Change in volume per atom and distance to the site's neighbours for a set of chlorine-doped crystals

The following table gathers calculated change in volume per atom and distance to the site's neighbours for 8 chlorine-doped crystals. The calculations were performed in the unnamed plane-wave code at the r2SCAN level.

| crystal | crystal structure | defect | change in volume (%) | mean distance to neighbours (Å) |
|---|---|---|---|---|
| MgBi2O6 | P4_2/mnm | Cl-doped, cell of 36 atoms | 4.3 | 2.48 |
| MnO | R-3m | Cl-doped, cell of 28 atoms | 4.7 | 2.49 |
| Ti3Se4 | P6_3/m | Cl-doped, cell of 28 atoms | −0.3 | 2.60 |
| AlAs | zinc blende | Cl-doped, cell of 54 atoms | 0.2 | 2.66 |
| KMo3Se3 | P6_3/m | Cl-doped, cell of 28 atoms | −0.2 | 2.67 |
| La5Sn3O | I4/mcm | Cl-doped, cell of 36 atoms | 1.0 | 2.75 |
| Ge | P6_3/mmc | Cl-doped, cell of 72 atoms | 1.0 | 2.76 |
| InAs | zinc blende | Cl-doped, cell of 32 atoms | 2.6 | 2.86 |

No crystal in the table exceeds Cl-doped InAs in distance to the site's neighbours (2.86 Å), and none falls below Cl-doped MgBi2O6 (2.48 Å). As far as these crystals are concerned, the distance to the site's neighbours and the change in volume per atom seem to vary independently. The 3 crystals that contain oxygen have a mean distance to the site's neighbours of 2.57 Å, the remainder one of 2.71 Å.